Point defects in crystals that contain titanium: density of states near the Fermi level and change in volume per atom

The table below gives calculated values of the density of states near the Fermi level and change in volume per atom for 11 point defects in crystals that contain titanium. All calculations used PBEsol as implemented in the unnamed code.

| crystal | crystal structure | defect | DOS within 0.4 eV of the Fermi level (states/eV per atom) | change in volume (%) |
|---|---|---|---|---|
| Ti2AlC | P6_3/mmc | O-doped, cell of 32 atoms | 0.407 | −0.94 |
| ZrTiCu2 | Cm | Co-doped, cell of 24 atoms | 1.041 | −0.47 |
| TiAl6Mo | C2/m | V-doped, cell of 48 atoms | 0.309 | −0.13 |
| Ti2Pd | I4/mmm | Pt-doped, cell of 27 atoms | 0.757 | −0.04 |
| ZrTiN2 | P2/m | O-doped, cell of 32 atoms | 0.369 | 0.11 |
| Ti6CN5 | C2/m | 10% O | 0.381 | 0.26 |
| Ti2SbP | P6_3/mmc | 25% Cd | 0.579 | 0.52 |
| Ti2N | I4_1/amd | 25% C | 0.504 | 1.42 |
| TiAl3 | I4/mmm | 4.17% In | 0.394 | 1.44 |
| Sr2TiNbO6 | P4/mmm | Pb-doped, cell of 40 atoms | 0.205 | 5.68 |
| TiWO4 | Imm2 | Al-doped, cell of 24 atoms | 0.578 | 8.45 |

Co-doped ZrTiCu2 shows the highest density of states near the Fermi level in the set, 1.041 states/eV per atom, and Pb-doped Sr2TiNbO6 the lowest, 0.205 states/eV per atom. No clear relation between density of states near the Fermi level and change in volume per atom is apparent in this table. The density of states near the Fermi level hardly distinguishes Ti2SbP with 25% Cd (0.579 states/eV per atom) from Al-doped TiWO4 (0.578 states/eV per atom), but the change in volume per atom does, at 0.52 % and 8.45 %.